The following values of volume per atom, band gap and density were computed for 8 crystals that contain mercury. All calculations were performed with PBE in Quantum ESPRESSO 7.5.

```
crystal     structure  volume per atom (Å³)  band gap (eV)  density (g/cm³)
NiCuHg2        P4/mmm                  16.2          0.000             13.4
HgW6SiSe6         P-6                  21.0          0.000             10.2
Cu2Hg2N        P4/mmm                  17.8          0.000             10.1
HgPbSe2        I4/mcm                  26.2          0.179              9.0
Y2ZrHgO6       P2_1/c                  15.2          2.442              6.2
Cu2HgSiSe4        I-4                  23.4          0.000              6.0
Zn2CdHgSe4      P-42m                  26.7          0.237              5.9
AgHgAsS3           Cc                  23.6          1.188              5.6
```

A mean band gap of 0.000 eV is obtained for the 3 crystals that contain copper, and one of 0.809 eV for the rest. On the whole, a larger band gap is accompanied by a lower density, though some exceptions occur. Exceptions do occur. For HgPbSe2, a band gap of 0.179 eV is found together with a density of 9.0 g/cm³, and for Cu2HgSiSe4, a band gap of 0.000 eV together with a density of 6.0 g/cm³. Thus HgPbSe2 has the larger band gap, but its density is higher. Another case of this kind is found when Y2ZrHgO6 is compared with Zn2CdHgSe4. The larger band gap belongs to Y2ZrHgO6 (2.442 eV versus 0.237 eV), but a density of 6.2 g/cm³ is obtained for it, which is higher than the 5.9 g/cm³ of Zn2CdHgSe4.